Computed maximum gap near the Fermi level and maximum atomic spin moment of selected point defects in crystals that contain oxygen

This table covers 11 point defects in crystals that contain oxygen. For each of them it gives the maximum gap near the Fermi level and maximum atomic spin moment. The values come from LDA calculations run in Quantum ESPRESSO 7.5. Structures were not relaxed in this step. They had been relaxed beforehand with r2SCAN.

```
crystal,crystal structure,defect,max. gap near the Fermi level (eV),max. spin moment of an atom (μB)
LiO,P6_3/mmc,"Be-doped, cell of 32 atoms",1.828,0.32
SrSiO3,C2/c,"Sb-doped, cell of 30 atoms",2.114,0.24
Ba2LaTaO6,R-3,"Mo-doped, cell of 40 atoms",2.452,0.44
K3NbO8,I-42m,16.7% Ca,2.720,0.22
Ba2H3NO6,P-62m,"La-doped, cell of 24 atoms",3.119,0.15
MgMoO4,C2/m,"In-doped, cell of 24 atoms",3.397,0.14
LiBO2,P2_1/c,"N-doped, cell of 32 atoms",3.553,0.41
ZrHfO4,Pc,"La-doped, cell of 24 atoms",3.771,0.45
ScTaO4,P2/c,"Hf-doped, cell of 24 atoms",4.009,0.11
SiO2,rutile,25% Na,4.123,0.55
Li3TaO4,I-43m,"Li vacancy, cell of 31 atoms",4.203,0.10
```

The maximum atomic spin moment ranges from 0.10 μB for the Li vacancy in Li3TaO4 to 0.55 μB for SiO2 with 25% Na. Sorting the crystals by maximum gap near the Fermi level does not put them in any clear order of maximum atomic spin moment. SiO2 with 25% Na and the Li vacancy in Li3TaO4 are close in maximum gap near the Fermi level, with 4.123 eV and 4.203 eV. They are far apart in maximum atomic spin moment, with 0.55 μB and 0.10 μB.